Crystals of space group P2/m and their calculated volume per atom, Young's modulus and formation energy

What follows is a table of 10 crystals of space group P2/m together with their volume per atom, Young's modulus and formation energy, each value calculated with PET-OMat-S in UPET 0.3.1.

| crystal | volume per atom (Å³) | Young's modulus (GPa) | formation energy (eV/atom) |
|---|---|---|---|
| SrCaMg4Sb4 | 29.849 | 60.8 | -0.72 |
| Sn6TeSe2S3 | 27.260 | 57.5 | -0.37 |
| ZrNbC | 15.738 | 214.4 | -0.55 |
| FeSeS | 15.203 | 239.7 | -0.40 |
| Fe2CoPd | 12.610 | 156.7 | 0.06 |
| CoNi2Pd | 12.070 | 221.8 | 0.07 |
| AlCo3Cu | 11.627 | 180.8 | 0.02 |
| ScAlIn2N4 | 11.538 | 255.6 | -0.55 |
| Nb6CN5 | 11.167 | 274.4 | -0.87 |
| HfTiNbRuN4 | 10.616 | 270.8 | -0.97 |

In general, a larger volume per atom goes along with a lower Young's modulus in these crystals, with some exceptions. The comparison between FeSeS and AlCo3Cu departs from this pattern, since FeSeS has the larger volume per atom, 15.203 Å³ against 11.627 Å³, while its Young's modulus is higher, 239.7 GPa against 180.8 GPa. If the crystals that contain nitrogen are taken separately, their 3 values of Young's modulus average 266.9 GPa, whereas the others average 161.7 GPa. Among all entries, Nb6CN5 shows the highest Young's modulus and Sn6TeSe2S3 the lowest Young's modulus, with values of 274.4 GPa and 57.5 GPa respectively.